**A table of mean nearest-neighbour distance, minimum optical phonon frequency, Poisson's ratio and shear modulus for crystals that contain silver**

For 18 crystals that contain silver, the mean nearest-neighbour distance, minimum optical phonon frequency, Poisson's ratio and shear modulus were calculated with PBEsol using VASP, and the results are collected in the following table.

| crystal | structure | mean nearest-neighbour distance (Å) | min. optical phonon at Γ (cm⁻¹) | Poisson's ratio | shear modulus (GPa) |
|---|---|---|---|---|---|
| Cu3Ag | Cu3Au type | 2.621 | 134.4 | 0.35 | 50.84 |
| HfTiAg | I4mm | 2.846 | 111.2 | 0.32 | 52.52 |
| Al2NiAgRu | I4mm | 2.535 | 110.3 | 0.29 | 82.83 |
| AgPd2Bi | Heusler | 2.841 | 106.2 | 0.41 | 24.75 |
| TaCo2Ag | P4/mmm | 2.591 | 102.8 | 0.30 | 107.96 |
| CuAgPt2 | P4/mmm | 2.716 | 97.5 | 0.38 | 53.15 |
| Mg2AgPt | P4/mmm | 2.754 | 89.4 | 0.37 | 25.54 |
| AlCuAgPt | Pmmm | 2.636 | 88.4 | 0.37 | 50.53 |
| AgPdSnSb | P3m1 | 2.735 | 80.5 | 0.37 | 26.24 |
| Mg2CdAg | Heusler | 2.908 | 79.5 | 0.33 | 23.14 |
| InAgAu2 | I-4m2 | 2.887 | 70.6 | 0.40 | 26.63 |
| AgAuPt2 | C2/m | 2.783 | 70.4 | 0.37 | 60.44 |
| K2AgBr3 | P-3m1 | 3.063 | 50.1 | 0.38 | 6.20 |
| InAgSe2 | R-3m | 2.789 | 50.0 | 0.38 | 19.47 |
| Na2Ag2TeSe | P4mm | 2.882 | 46.5 | 0.32 | 15.25 |
| BaAgTeF | P4/nmm | 2.747 | 34.4 | 0.34 | 18.02 |
| Tl2CuAgTe4 | I-4 | 2.656 | 32.9 | 0.35 | 14.31 |
| Ag5I2Cl3 | Immm | 2.755 | 19.6 | 0.41 | 9.94 |

Where the minimum optical phonon frequency is higher, the shear modulus is mostly higher too. Against this trend, AgPd2Bi has a higher minimum optical phonon frequency than AgAuPt2 (106.2 cm⁻¹ and 70.4 cm⁻¹), but a shear modulus that is lower, 24.75 GPa as opposed to 60.44 GPa. Taken on their own, the 3 crystals that contain tellurium give a mean minimum optical phonon frequency of 37.9 cm⁻¹, against 84.1 cm⁻¹ for the rest. Of all the entries, Cu3Ag reaches the highest minimum optical phonon frequency and Ag5I2Cl3 the lowest minimum optical phonon frequency, at 134.4 cm⁻¹ and 19.6 cm⁻¹ respectively.

Calculations of this kind do not show whether all of these crystals can be made, and some of them exist only on paper.